Results for point defects in crystals that contain potassium: maximum shift of a host atom and maximum gap near the Fermi level

The table below lists the maximum shift of a host atom and maximum gap near the Fermi level of 14 point defects in crystals that contain potassium. All values were calculated with r2SCAN in VASP.

```
crystal,crystal structure,defect,max. shift of a host atom (Å),max. gap near the Fermi level (eV)
K2Sb4S7,C2/c,"S vacancy (site 1 of 4), cell of 25 atoms",0.565,1.175
KZn4As3,P4/mmm,"K vacancy, cell of 31 atoms",0.093,0.373
K2PdCl4,P4/mmm,"Pd vacancy, cell of 27 atoms",0.170,2.685
KBr,CsCl type,"K vacancy, cell of 31 atoms",0.222,4.830
KNaNbSbO6,F-43m,"Na vacancy, cell of 39 atoms",0.057,3.149
KAuCl4,P2_1/c,"Au vacancy (site 2 of 2), cell of 23 atoms",1.143,1.289
KPt2Se3,R-3m,"K vacancy, cell of 23 atoms",0.068,1.029
K4ZnP2,R-3m,"Zn-on-P antisite, cell of 28 atoms",0.246,0.517
KNbO3,Amm2,"Nb vacancy, cell of 29 atoms",1.547,1.665
RbKAu2,Heusler,"Au vacancy, cell of 31 atoms",0.133,0.701
KCl,rock salt,"K vacancy, cell of 31 atoms",0.109,5.897
KSnAs,P6_3mc,"K vacancy, cell of 23 atoms",0.057,0.671
K2BrCl,P4/mmm,"Cl-on-Br antisite, cell of 32 atoms",0.049,5.136
KSnP,P6_3mc,"K vacancy, cell of 23 atoms",0.058,1.191
```

The largest maximum shift of a host atom in the table belongs to the Nb vacancy in KNbO3 (1.547 Å), and the smallest belongs to the Cl-on-Br antisite in K2BrCl (0.049 Å). In this table, the maximum gap near the Fermi level and the maximum shift of a host atom show no clear relation to each other.